## Log entry: gap between filled and empty levels, defect formation energy and outward shift of the neighbours of point defects in crystals that contain magnesium

Below are the gap between filled and empty levels, defect formation energy and outward shift of the neighbours for 8 point defects in crystals that contain magnesium. I computed every value with PBE in VASP 6.6.1.

```
crystal,crystal structure,defect,gap between filled and empty levels (eV),defect formation energy (eV),mean outward shift of neighbours (Å)
MgO,Pm-3n,"O vacancy, cell of 23 atoms",1.936,0.7,0.01
Mg4SiGe,R-3m,"Ge-on-Mg antisite (next to 3 Ge and 1 Si), +1.6% biaxial strain in the (0001) plane, cell of 24 atoms",0.000,1.1,0.01
MgCdSn2O6,R3,"Mg-on-Sn antisite (site 1 of 2), cell of 40 atoms",0.000,1.8,0.02
MgMnS2,Cm,"S vacancy (next to 3 Mg and 2 Mn), cell of 31 atoms",0.398,3.5,-0.13
Mg2SeS,R-3m,"Mg vacancy, cell of 27 atoms",0.000,4.2,0.08
Mg4ZnO5,R-3m,"Zn vacancy, cell of 39 atoms",0.000,5.2,0.08
Mg2ZnO3,Immm,"O vacancy (site 2 of 2), cell of 29 atoms",2.107,5.5,-0.04
Mg3ZnF8,Pmmm,"F vacancy (site 2 of 4), cell of 35 atoms",0.312,5.5,-0.10
```

Taking only the 4 crystals that contain oxygen, I get a mean gap between filled and empty levels of 1.011 eV. The others give 0.177 eV. The outward shift of the neighbours and the gap between filled and empty levels tend to move in opposite directions in this table, although a few rows break the pattern. I note the O vacancy in MgO as an exception. Against the F vacancy in Mg3ZnF8, it has the larger outward shift of the neighbours (0.01 Å against −0.10 Å), while its gap between filled and empty levels is larger (1.936 eV against 0.312 eV). There is one more case of this kind. Although the outward shift of the neighbours of the O vacancy in Mg2ZnO3 (−0.04 Å) is larger than that of the S vacancy in MgMnS2 (−0.13 Å), the gap between filled and empty levels of the O vacancy in Mg2ZnO3 is larger, 2.107 eV compared with 0.398 eV for the S vacancy in MgMnS2. I treat the defects as neutral and take the pure elements as the reservoir for added or removed atoms.